### Crystals of space group P3m1: band gaps

Calculated here with LDA in GPAW 26.7.0 with local orbitals: band gaps of 8 crystals of space group P3m1, one row per crystal. For the structures, a prior r2SCAN+D3(BJ) relaxation was used. For reference, the mean atomic mass is read off the formula rather than calculated.

```
crystal    band gap (eV)  mean atomic mass (u)
Ga3InS4             1.10                 56.53
PtSnS4              0.68                 73.67
TiPBr               1.21                 52.91
Ti4Se7S             0.00                 64.69
Ga3In5S8            0.68                 64.98
Ga3InSe4            0.46                 79.98
ZrTaSnSe6           0.00                 96.08
Ga3InTe4            0.26                104.30
```

There is a general tendency for a higher mean atomic mass to come with a smaller band gap. Compared with Ti4Se7S, Ga3InSe4 has a higher mean atomic mass, 79.98 u against 64.69 u, and nevertheless a larger band gap, 0.46 eV against 0.00 eV. Those that contain selenium, 3 in number, average a band gap of 0.15 eV. For the other crystals the mean is 0.79 eV.